**Calculated energy above the bulk and band gap of sheets that contain sulfur**

You'll find 9 sheets that contain sulfur listed below together with their energy above the bulk and band gap, each calculated with r2SCAN+D3(BJ) using GPAW.

```
crystal             form  energy above the bulk (J/m²)  band gap (eV)
Sb4Se3S3    single layer                         0.489          1.297
ReMoS4          2 layers                         0.484          0.000
W2MoSeS5    single layer                         0.442          1.834
WMo2Se3S3   single layer                         0.430          1.699
CdSnS2          2 layers                         0.337          0.721
VSbS4           2 layers                         0.331          0.000
SnSeS           4 layers                         0.305          0.536
GaIn3Se2S2      2 layers                         0.260          1.587
In4Se3S     single layer                         0.252          2.076
```

Sb4Se3S3 has the highest energy above the bulk in the table, at 0.489 J/m², and In4Se3S the lowest, at 0.252 J/m². The energy above the bulk and the band gap seem to vary quite independently of each other in these crystals.